**Computed formation energy and band gap of crystals of space group Cm**

We calculated the formation energy and band gap of 14 crystals of space group Cm with r2SCAN in VASP 6.6.1, and the table collects the results. Unlike the other columns, the mean atomic mass comes directly from the formula, not from the calculations.

```
crystal      formation energy (eV/atom)  band gap (eV)  mean atomic mass (u)
SiSn6C5                           0.916           0.00                    67
TaSi2Ge2C                         0.312           0.00                    66
Al2GaBSb4                        −0.001           0.27                    78
GaIn5As3N3                       −0.103           0.00                    76
AlIn5P6                          −0.426           1.39                    66
Ga5As4P                          −0.467           1.19                    68
AlGa2As2P                        −0.534           1.76                    58
Pb6Te2Se3S                       −0.558           0.71                   147
Ta3VB4                           −0.843           0.00                    80
Zn5SeS4                          −0.951           2.44                    53
Zr2Sn2SeS7                       −1.063           0.58                    60
Sc3AlIn2N6                       −1.248           1.80                    40
Y2Sc2AlInN6                      −1.511           1.24                    41
Ti2SnPb3O9                       −2.252           2.71                    65
```

The highest formation energy belongs to SiSn6C5, at 0.916 eV/atom. The lowest belongs to Ti2SnPb3O9, at −2.252 eV/atom. A higher formation energy tends to go with a smaller band gap in this table. The tendency does not hold for AlIn5P6 and Ta3VB4. Although AlIn5P6 has the higher formation energy, −0.426 eV/atom compared with −0.843 eV/atom, its band gap of 1.39 eV is larger than the 0.00 eV of Ta3VB4. Another exception is AlGa2As2P compared with Zr2Sn2SeS7. Although AlGa2As2P has the higher formation energy, −0.534 eV/atom against −1.063 eV/atom for Zr2Sn2SeS7, it has a larger band gap: 1.76 eV against 0.58 eV.